The values in this table come from PET-OMAD-S calculations in UPET 0.3.1 and cover the volume per atom, elastic constant C44 and elastic constant C11 of 10 crystals of space group P-43m.

```
crystal   volume per atom (Å³)  C44 (GPa)  C11 (GPa)
Ta3SiC4                   13.0      83.67      291.2
GaB3P4                    13.5     112.39      234.2
Si3As4                    21.1      52.12      100.2
In7CuAu4                  22.3       8.68       88.5
Mg3Sb2P4                  25.0       4.74       71.5
Zn4Te3Se                  26.6      32.34       71.8
Cd3HgSe4                  28.3      22.00       62.2
Cs4TiSe4                  39.2       5.10       24.0
Na3LiI4                   40.6       2.67       12.9
Cs4SnTe4                  49.0       3.59       19.0
```

Ta3SiC4 marks the lower end of the volume per atom values with 13.0 Å³, and Cs4SnTe4 the upper end with 49.0 Å³. The table shows a tendency for the volume per atom to decrease as the elastic constant C11 increases. The tendency does not hold between Zn4Te3Se and Mg3Sb2P4: the elastic constant C11 is 71.8 GPa for Zn4Te3Se and 71.5 GPa for Mg3Sb2P4, but the volume per atom is 26.6 Å³ for Zn4Te3Se and 25.0 Å³ for Mg3Sb2P4, so Zn4Te3Se has the larger volume per atom.